### Mean nearest-neighbour distance and density for a set of crystals of space group Cmc2_1 that contain nitrogen

The table below lists the mean nearest-neighbour distance and density of 16 crystals of space group Cmc2_1 that contain nitrogen. All values were calculated with PET-MAD-S 1.6 in UPET.

| crystal | mean nearest-neighbour distance (Å) | density (g/cm³) |
|---|---|---|
| CsLaCdN2 | 2.449 | 6.433 |
| ZrW2N3 | 2.190 | 12.858 |
| ZrWMoN3 | 2.182 | 10.564 |
| ZrMo2N3 | 2.170 | 8.257 |
| Ga3As2N | 2.134 | 5.687 |
| Ga3SbN2 | 2.097 | 6.357 |
| Mg2SbN3 | 2.009 | 4.319 |
| Ga2InN3 | 1.984 | 6.502 |
| Ti2SN2 | 1.983 | 2.809 |
| BaSrSi2N4 | 1.970 | 4.816 |
| YAl2N3 | 1.948 | 4.110 |
| NaSi2N3 | 1.823 | 3.189 |
| Ge2N2O | 1.784 | 4.572 |
| Mg2PN3 | 1.781 | 3.120 |
| In2BN3 | 1.781 | 6.906 |
| LiSi2N3 | 1.767 | 3.002 |

- ZrW2N3 has the highest density in the table (12.858 g/cm³), and Ti2SN2 the lowest (2.809 g/cm³).
- Crystals with a higher density mostly have a larger mean nearest-neighbour distance as well, though this is a tendency and not a strict rule.
- In2BN3 and Mg2SbN3 go against this trend. In2BN3 has the higher density of the two (6.906 g/cm³ against 4.319 g/cm³), yet its mean nearest-neighbour distance (1.781 Å) is smaller than that of Mg2SbN3 (2.009 Å).
- Ge2N2O and Ti2SN2 do not follow the tendency either. Although the density of Ge2N2O is higher (4.572 g/cm³ versus 2.809 g/cm³), Ge2N2O has a mean nearest-neighbour distance that is smaller than that of Ti2SN2, 1.784 Å versus 1.983 Å.
- Averaged over the 3 crystals that contain zirconium, the density is 10.560 g/cm³. For the remaining crystals the mean is 4.756 g/cm³.